Calculated values for crystals of two elements: mean nearest-neighbour distance and density

Here we turn to 10 crystals of two elements. Their mean nearest-neighbour distance and density, as listed in the table, come from calculations with PET-MAD-S 1.6 performed in UPET 0.3.1. Unlike the other columns, the mean atomic mass requires no calculation, since it is fixed by the formula.

| crystal | mean nearest-neighbour distance (Å) | mean atomic mass (u) | density (g/cm³) |
|---|---|---|---|
| RbI3 (I4/mmm) | 3.41 | 116.5 | 4.5 |
| ZrSi2 (Cmcm) | 2.57 | 49.1 | 4.9 |
| InSb (zinc blende) | 2.83 | 118.3 | 5.6 |
| YC2 (P6/mmm) | 2.09 | 37.6 | 5.8 |
| RuO2 (I4_1/amd) | 1.96 | 44.4 | 6.2 |
| PbH2 (P4_12_12) | 1.95 | 69.7 | 6.8 |
| Al2Os (Pnma) | 2.59 | 81.4 | 9.7 |
| Ni3Sn (P6_3/mmc) | 2.54 | 73.7 | 9.8 |
| CdPd2 (cubic Laves) | 2.78 | 108.4 | 10.5 |
| TaMo5 (P4/mmm) | 2.74 | 110.1 | 11.4 |

Broadly speaking, mean nearest-neighbour distance and mean atomic mass move together: the crystals whose mean nearest-neighbour distance is larger mostly show a higher mean atomic mass. Counter to this trend, the mean nearest-neighbour distance of YC2 (2.09 Å) is larger than that of PbH2 (1.95 Å), and yet the mean atomic mass of YC2 (37.6 u) is lower than that of PbH2 (69.7 u).

The crystals ZrSi2 and Al2Os have nearly the same mean nearest-neighbour distance (2.57 Å and 2.59 Å), yet they differ clearly in mean atomic mass, with 49.1 u and 81.4 u. Within this set, RbI3 shows the largest mean nearest-neighbour distance and PbH2 the smallest.